The table gives lattice parameter a, density and minimum direct gap for 9 crystals of space group P3m1 that contain sulfur, calculated with PBE+D3 in GPAW.

| crystal | a (Å) | density (g/cm³) | minimum direct gap (eV) |
|---|---|---|---|
| Al4Se3S | 3.71 | 3.22 | 2.120 |
| MgZn3Se2S2 | 3.94 | 4.22 | 1.579 |
| SnSeS | 3.77 | 5.12 | 1.310 |
| Be2CdHgS4 | 3.73 | 4.91 | 1.186 |
| Ga4Se3S | 3.76 | 4.65 | 0.846 |
| Zn2CdHgS4 | 3.96 | 5.32 | 0.788 |
| GaInSeS | 3.84 | 4.75 | 0.630 |
| Ga4Te3S | 4.01 | 5.01 | 0.555 |
| Zn3HgSe2S2 | 3.96 | 5.71 | 0.228 |

The lattice parameter a ranges from 3.71 Å for Al4Se3S to 4.01 Å for Ga4Te3S. Broadly, as the lattice parameter a rises here, the minimum direct gap falls. One exception: MgZn3Se2S2 has a larger lattice parameter a than Ga4Se3S, 3.94 Å against 3.76 Å, but a larger minimum direct gap, 1.579 eV against 0.846 eV. Taking the 3 crystals that contain zinc, the lattice parameter a averages 3.95 Å, against 3.80 Å for the remainder.